## Table of formation energy and volume per atom for crystals of space group R-3m

For 11 crystals of space group R-3m, I calculated the formation energy and volume per atom with PBEsol in VASP 6.6.1, and the results are in the table below.

```
crystal      formation energy (eV/atom)  volume per atom (Å³)
Co3RuSi8                          −0.52                13.047
Ca2PI                             −1.51                28.632
CoNi6Pd                            0.13                11.082
Cu6AsP3                            0.11                15.404
LaNd3Zr4O14                       −3.56                13.659
NiAgPt2                           −0.03                14.321
YSc4N5                            −2.02                11.791
CaPd4O8                           −0.84                13.912
GeSnS2                            −0.35                21.285
P2TeSe                             0.21                20.266
Ni4CuAuSn2                        −0.17                13.545
```

No clear link shows up between the formation energy and the volume per atom in this set. In terms of volume per atom, the range runs from 11.082 Å³ for CoNi6Pd up to 28.632 Å³ for Ca2PI.